Calculations with PBE+U, carried out in VASP, gave the formation energy, volume per atom and maximum atomic spin moment of 11 crystals of four elements shown in the table. The mean atomic mass in the table was obtained from the chemical formula and was not a result of the calculations.

\begin{tabular}{lrrrrr}
\hline
crystal & structure & mean atomic mass (u) & formation energy (eV/atom) & volume per atom (Å³) & max. spin moment of an atom (μB) \\
\hline
Sr3Ni2Ge4O14 & C2 & 38.90 & -2.275 & 13.76 & 1.8 \\
BaHf2Ni2O8 & R-3 & 56.90 & -2.442 & 15.19 & 2.2 \\
LaCo2Bi2O7 & Cmc2\_1 & 65.56 & -1.962 & 13.75 & 2.4 \\
Na4Co3BiO8 & R-3m & 37.86 & -1.562 & 11.70 & 2.6 \\
VCoO2F2 & Ama2 & 29.98 & -2.392 & 11.39 & 2.7 \\
Cs3MgCo2F9 & P6\_3/mmc & 47.46 & -2.911 & 16.22 & 2.8 \\
Ba3Cr2TeO9 & P6\_3mc & 52.50 & -2.580 & 14.00 & 2.9 \\
Cs2KMnF7 & P4/mbm & 44.80 & -2.890 & 20.15 & 3.0 \\
Ca5TiMn4O15 & Pmm2 & 28.32 & -2.650 & 11.30 & 3.0 \\
KNaMnF4 & P4/mmm & 27.57 & -2.933 & 16.25 & 4.7 \\
Cs3MnZn2F9 & P6\_3/mmc & 50.36 & -2.866 & 16.97 & 4.7 \\
\hline
\end{tabular}

When the crystals were compared pairwise, the one with the larger maximum atomic spin moment usually had the lower formation energy. The trend was broken by Ca5TiMn4O15 and Cs3MgCo2F9: although the maximum atomic spin moment was larger for Ca5TiMn4O15 (3.0 μB) than for Cs3MgCo2F9 (2.8 μB), the formation energy of Ca5TiMn4O15 was higher, at -2.650 eV/atom against -2.911 eV/atom. The formation energy ranged from -2.933 eV/atom for KNaMnF4 to -1.562 eV/atom for Na4Co3BiO8.